Sheets that contain selenium: calculated electron affinity, minimum direct gap and ionisation energy

This entry collects electron affinity, minimum direct gap and ionisation energy for 16 sheets that contain selenium. The values come from PBE0@PBE calculations carried out in GPAW. The crystal structures were relaxed beforehand with PBE+D3(BJ).

| crystal | form | electron affinity (eV) | minimum direct gap (eV) | ionisation energy (eV) |
|---|---|---|---|---|
| MoSeS | 2 layers | 3.06 | 2.814 | 5.1 |
| WMoSe4 | 3 layers | 3.31 | 2.358 | 5.5 |
| MoSe2 | 2 layers | 3.34 | 2.803 | 5.6 |
| WSe2 | single layer | 2.83 | 2.984 | 5.7 |
| BiSbTeSe2 | turned 180°, Se over Sb | 4.22 | 1.540 | 5.7 |
| As2Se3 | 2 layers | 3.95 | 1.800 | 5.8 |
| Bi2TeSe2 | 3 layers | 4.42 | 1.603 | 6.0 |
| ZrHfSe4 | 2 layers | 4.49 | 1.793 | 6.2 |
| Zr2HfSe6 | 2 layers | 4.47 | 2.672 | 6.2 |
| HfSe2 | 2 layers | 4.39 | 3.060 | 6.3 |
| Zr3HfSe8 | 3 layers | 4.55 | 1.739 | 6.3 |
| Bi4Se3S3 | 2 layers | 4.76 | 1.603 | 6.4 |
| HfSn2Se6 | single layer | 5.01 | 2.239 | 6.7 |
| Zr3Se2S4 | 2 layers | 4.58 | 2.432 | 6.7 |
| SnSe2 | single layer | 4.73 | 2.472 | 6.8 |
| Sn3Se2S4 | 2 layers | 4.72 | 2.261 | 7.0 |

In terms of ionisation energy, Sn3Se2S4 comes top with 7.0 eV and MoSeS bottom with 5.1 eV. The ionisation energy and the electron affinity tend to go up and down together across the table. Compare HfSn2Se6 and Sn3Se2S4: the electron affinity is larger for HfSn2Se6 (5.01 eV as opposed to 4.72 eV), yet the ionisation energy of HfSn2Se6 is lower, at 6.7 eV against 7.0 eV. Averaged over the 3 crystals that contain molybdenum, the ionisation energy is 5.4 eV, compared with 6.3 eV for the others.